Calculated maximum atomic spin moment and formation energy for crystals that contain molybdenum

Here we list maximum atomic spin moment and formation energy for 9 crystals that contain molybdenum. The calculations used LDA and were run in GPAW. The mean atomic mass is given by the formula of each crystal. It is not a result of the calculations.

```
crystal                max. spin moment of an atom (μB)  formation energy (eV/atom)  mean atomic mass (u)
RuMo (CsCl type)                                  0.000                       0.369                 98.51
ReMoTe4 (P-6m2)                                   0.000                      −0.062                132.09
AlCo6Mo (P4/mmm)                                  0.277                      −0.213                 59.57
TaCo4Ni2Mo (Amm2)                                 0.188                      −0.259                 78.75
CoMoSi (half-Heusler)                             0.000                      −0.297                 60.99
Cr2WMoPb4O12 (I4/mmm)                             2.282                      −1.942                 70.23
MoSnO4 (Cmmm)                                     1.427                      −2.014                 46.44
Ba4Cr2WMoO12 (I4/mmm)                             2.101                      −2.792                 56.25
Sr4Cr2WMoO12 (I4/mmm)                             2.066                      −2.853                 46.31
```

Mean maximum atomic spin moment: 1.969 μB for the 4 crystals that contain oxygen, 0.093 μB for the others. In most cases, the formation energy is lower where the maximum atomic spin moment is larger. This is a tendency, not a rule. AlCo6Mo is an exception. Its maximum atomic spin moment is larger than that of CoMoSi (0.277 μB against 0.000 μB). Yet its formation energy is higher: −0.213 eV/atom against −0.297 eV/atom.